### Computed densities of crystals with the cubic perovskite structure

Using r2SCAN in VASP, we calculated the densities of 12 crystals with the cubic perovskite structure, which the table below summarizes. The column of mean atomic mass is determined by the formula, not by the calculations.

```
crystal  density (g/cm³)  mean atomic mass (u)
KSrBr3              2.91                  73.3
CsPbCl3             4.05                  89.3
CsZnI3              5.02                 115.8
TlHgBr3             6.32                 128.9
NiNF3               4.12                  25.9
CsVS3               2.79                  56.0
NaPbF3              4.40                  57.4
ZrVOs3             13.38                 142.6
CsHgBr3             5.40                 114.6
ZnTlCl3             5.29                  75.2
RbZnBr3             4.49                  78.1
TiMnF3              3.71                  32.0
```

ZrVOs3 has the highest density in the table, and CsVS3 has the lowest density. The mean atomic mass mostly increases together with the density.

The trend does not hold for NiNF3 and KSrBr3. Although the density of NiNF3 is higher (4.12 g/cm³ compared with 2.91 g/cm³), its mean atomic mass is lower, at 25.9 u against 73.3 u. More room per atom makes KSrBr3 the less dense of the two. With 41.88 Å³ per atom against 10.45 Å³ for NiNF3, it is less dense despite its heavier atoms. CsPbCl3 and NiNF3 have nearly the same density (4.05 g/cm³ and 4.12 g/cm³) but clearly different values of the mean atomic mass (89.3 u and 25.9 u).